This table holds Fermi velocity and density of states near the Fermi level for 7 crystals with the half-Heusler structure. The values come from SCAN calculations run in GPAW. Structural relaxation was done beforehand, with PBEsol. The mean atomic mass needs no calculation, since the formula already fixes it.

```json
[
  {"crystal": "AlGaAu", "mean Fermi velocity (×10⁵ m/s)": 12.00, "DOS within 0.2 eV of the Fermi level (states/eV per atom)": 0.28, "mean atomic mass (u)": 97.89},
  {"crystal": "AlCuAg", "mean Fermi velocity (×10⁵ m/s)": 11.94, "DOS within 0.2 eV of the Fermi level (states/eV per atom)": 0.37, "mean atomic mass (u)": 66.13},
  {"crystal": "VPtSi", "mean Fermi velocity (×10⁵ m/s)": 2.29, "DOS within 0.2 eV of the Fermi level (states/eV per atom)": 0.54, "mean atomic mass (u)": 91.37},
  {"crystal": "TiNiSb", "mean Fermi velocity (×10⁵ m/s)": 2.81, "DOS within 0.2 eV of the Fermi level (states/eV per atom)": 0.92, "mean atomic mass (u)": 76.11},
  {"crystal": "VRuSi", "mean Fermi velocity (×10⁵ m/s)": 2.47, "DOS within 0.2 eV of the Fermi level (states/eV per atom)": 1.38, "mean atomic mass (u)": 60.03},
  {"crystal": "AlCuIr", "mean Fermi velocity (×10⁵ m/s)": 4.88, "DOS within 0.2 eV of the Fermi level (states/eV per atom)": 0.45, "mean atomic mass (u)": 94.25},
  {"crystal": "VNiSi", "mean Fermi velocity (×10⁵ m/s)": 1.73, "DOS within 0.2 eV of the Fermi level (states/eV per atom)": 1.03, "mean atomic mass (u)": 45.91}
]
```

There is a tendency for the density of states near the Fermi level to be lower in crystals whose Fermi velocity is higher. The tendency does not hold for TiNiSb and VPtSi. The Fermi velocity of TiNiSb is higher, at 2.81 ×10⁵ m/s against 2.29 ×10⁵ m/s, but its density of states near the Fermi level is higher: 0.92 states/eV per atom against 0.54 states/eV per atom.